For 10 crystals that contain magnesium, the minimum direct gaps given here were computed at the r2SCAN level using VASP. The geometries were taken from an earlier relaxation performed with PBEsol. The mean atomic mass is not a calculated result but follows directly from the chemical formula.

| crystal | structure | minimum direct gap (eV) | mean atomic mass (u) |
|---|---|---|---|
| Ca2MgP2H4O10 | P-1 | 6.49 | 17.4 |
| MgO | R-3m | 4.90 | 20.2 |
| Mg5ZnO6 | Cmmm | 4.69 | 23.6 |
| MgO | P6_3/mmc | 4.03 | 20.2 |
| Mg2TiSiO6 | R3 | 3.95 | 22.1 |
| Mg2Si | antifluorite | 2.49 | 25.6 |
| MgZnSe2 | Cm | 2.47 | 61.9 |
| CaMg2Sb2 | P-3m1 | 1.91 | 66.4 |
| MgZn4O5 | R3m | 1.44 | 36.6 |
| MgCd2Se3 | Immm | 0.58 | 81.0 |

In general, the minimum direct gap falls as the mean atomic mass rises, though not in every case. The trend does not hold for Mg5ZnO6 and MgO (P6_3/mmc). Although the mean atomic mass of Mg5ZnO6 is higher (23.6 u compared with 20.2 u), its minimum direct gap of 4.69 eV is larger than the 4.03 eV of MgO (P6_3/mmc). Of all entries, Ca2MgP2H4O10 shows the largest minimum direct gap (6.49 eV). At the other end stands MgCd2Se3, with 0.58 eV. Of the crystals in the table, 6 contain oxygen. Their mean minimum direct gap is 4.25 eV, while that of the rest is 1.86 eV.